Distance to the site's neighbours and change in volume per atom of point defects in crystals that contain germanium

Calculations with GFN1-xTB, run in tblite, provide the distance to the site's neighbours and change in volume per atom of the 10 point defects in crystals that contain germanium listed below.

| crystal | crystal structure | defect | mean distance to neighbours (Å) | change in volume (%) |
|---|---|---|---|---|
| SiGe2Sn | P3m1 | As-doped, cell of 36 atoms | 2.6035 | -0.27 |
| SiGe | Pm | Ga-doped, cell of 24 atoms | 2.5023 | 1.61 |
| Si2Ge2Sn | R3m | As-doped, cell of 30 atoms | 2.6261 | 0.51 |
| Ge3Sn | P3m1 | Sb-doped, cell of 36 atoms | 2.6775 | 0.91 |
| SiGeSn | P-3m1 | Ga-doped, cell of 24 atoms | 2.5455 | 1.05 |
| SiGeSn2 | P3m1 | 25% Bi | 2.8553 | 2.17 |
| Si2GeN4 | Imma | Bi-doped, cell of 28 atoms | 2.2452 | 4.24 |
| Si4Ge7Sn | P3m1 | 6.25% P | 2.6343 | -1.50 |
| Si3Ge | R3m | 25% As, +4.5% biaxial strain in the (0001) plane | 2.5271 | -1.46 |
| SiGe3Sn2 | P3m1 | As-doped, cell of 24 atoms | 2.5952 | -0.24 |

Among the crystals in the table, SiGeSn2 with 25% Bi has the largest distance to the site's neighbours, at 2.8553 Å, while Bi-doped Si2GeN4 has the smallest, at 2.2452 Å. The change in volume per atom and the distance to the site's neighbours show no evident connection across these crystals. For the 7 crystals that contain tin, the distance to the site's neighbours averages 2.6482 Å. The other crystals have a mean value of 2.4249 Å.